### Computed effective electron mass and minimum direct gap, crystals of space group R32 that contain oxygen

The table lists the effective electron mass and minimum direct gap of 8 crystals of space group R32 that contain oxygen, calculated with r2SCAN in GPAW.

| crystal | electron mass (mₑ) | minimum direct gap (eV) |
|---|---|---|
| SrTiBi2O6 | 0.928 | 0.90 |
| ZrIn2PbO6 | 0.858 | 2.50 |
| BaSc2TiO6 | 1.138 | 2.55 |
| LaAl2InO6 | 0.377 | 2.56 |
| ScGaO3 | 0.476 | 4.58 |
| BaAl2B2O7 | 0.540 | 5.30 |
| SrAl2B2O7 | 0.536 | 5.30 |
| LaLuAl2O6 | 1.493 | 5.45 |

In this table, minimum direct gap and effective electron mass show no clear relation. The effective electron mass ranges from 0.377 mₑ for LaAl2InO6 to 1.493 mₑ for LaLuAl2O6. BaSc2TiO6 and LaAl2InO6 have nearly the same minimum direct gap (2.55 eV and 2.56 eV), but their effective electron mass differs clearly: 1.138 mₑ against 0.377 mₑ.